Using VASP with mTASK, we computed the minimum direct gaps for a set of 10 crystals that contain sulfur, listed in the table that follows. Before these calculations, all structures had been relaxed with HSE06. Mean atomic masses are included for reference. They come from the formulas, not from the calculations.

```
crystal            mean atomic mass (u)  minimum direct gap (eV)
Li2InBS4 (I-4)                     33.5                     4.68
GeS2 (I-42d)                       45.6                     4.07
ZnAlPS (R3m)                       38.8                     3.79
CuCSN (P6_3mc)                     30.4                     3.73
CdS (zinc blende)                  72.2                     2.91
NaAlHg2S4 (I-42m)                  72.4                     2.26
Ag2GeS3 (Cmc2_1)                   64.1                     1.84
RhSbS (P2_13)                      85.6                     1.64
AlAgHg2S4 (I-42m)                  83.0                     1.64
AlAuHg2S4 (I-42m)                  94.2                     0.98
```

As a rule, though not without exceptions, a crystal with a larger minimum direct gap in this table has a lower mean atomic mass. Compare GeS2 with CuCSN: the minimum direct gap is larger for GeS2 (4.07 eV against 3.73 eV), while the mean atomic mass is higher (45.6 u against 30.4 u). Li2InBS4 stands out with the largest minimum direct gap in the table (4.68 eV), and AlAuHg2S4 has the smallest minimum direct gap (0.98 eV). For the 3 entries that contain mercury, the mean minimum direct gap comes to 1.63 eV, while the remaining crystals average 3.24 eV.